The following table summarises calculated mean nearest-neighbour distance and density for 13 crystals of space group C2/c, obtained with PET-OMat-S+D3(BJ) in UPET. The column for the mean atomic mass requires no calculation, as its values are determined by the chemical formula alone.

| crystal | mean nearest-neighbour distance (Å) | mean atomic mass (u) | density (g/cm³) |
|---|---|---|---|
| FeC5O5 | 1.2132 | 18 | 1.88 |
| CF4 | 1.3445 | 18 | 2.12 |
| TiCl4 | 2.2543 | 38 | 2.55 |
| MgSiO3 | 1.7046 | 20 | 3.07 |
| SnCl4 | 2.4120 | 52 | 3.16 |
| NaAlSi2O6 | 1.7227 | 20 | 3.30 |
| RuO4 | 1.6974 | 33 | 3.50 |
| CBr4 | 1.9553 | 66 | 3.68 |
| GeSe2 | 2.3973 | 77 | 4.51 |
| Sc2InN3 | 2.2279 | 41 | 5.83 |
| Hg2P3Cl | 2.4261 | 88 | 6.72 |
| CaPb2O5 | 2.1212 | 67 | 7.11 |
| HgO | 2.0689 | 108 | 10.60 |

- Of the crystals listed, Hg2P3Cl has the largest mean nearest-neighbour distance (2.4261 Å), while the smallest mean nearest-neighbour distance belongs to FeC5O5 (1.2132 Å).
- Sorting the crystals by mean atomic mass reveals a general tendency for the mean nearest-neighbour distance to be larger where the mean atomic mass is higher.
- The trend does not hold for every pair. For HgO the mean atomic mass is 108 u, higher than the 52 u of SnCl4, but the mean nearest-neighbour distance of HgO is 2.0689 Å, which is smaller than the 2.4120 Å found for SnCl4.